# Minimum direct gaps for a set of crystals that contain arsenic

Here are the minimum direct gaps I calculated for 11 crystals that contain arsenic, using LDA as implemented in GPAW. For the structures, I took the ones previously relaxed with PBEsol. I included the mean atomic mass, though it comes from the formula alone and not from the calculations.

```
crystal             mean atomic mass (u)  minimum direct gap (eV)
CaMg2As2 (P-3m1)                    47.7                    1.444
B4Sb2AsP (I-42m)                    49.1                    0.817
Al5InAs4P2 (Pmm2)                   50.9                    1.284
KHgAs3O6 (R3)                       50.9                    1.667
Ga2AsP (P-4m2)                      61.3                    0.981
Al5InSb2As4 (Pmm2)                  66.1                    0.536
Al2Ga2SbAs3 (R3m)                   67.5                    0.247
Mn2CuAsSe4 (Cm)                     70.5                    0.213
Co2SbAsSe2 (P2_1)                   78.7                    0.602
ScGaIn2As4 (P3m1)                   80.5                    0.145
RuAs2 (Pnnm)                        83.6                    0.771
```

The minimum direct gap tends to move opposite to the mean atomic mass, in the sense that crystals whose mean atomic mass is higher mostly have a smaller minimum direct gap. An example that does not follow the pattern is RuAs2, whose mean atomic mass of 83.6 u exceeds the 67.5 u of Al2Ga2SbAs3, while the minimum direct gap of RuAs2 (0.771 eV) is larger than that of Al2Ga2SbAs3 (0.247 eV). The mean minimum direct gap is 0.458 eV for the 3 crystals that contain gallium and 0.917 eV for all the others. Of all the crystals in the table, KHgAs3O6 has the largest minimum direct gap, at 1.667 eV, while ScGaIn2As4 has the smallest, at 0.145 eV.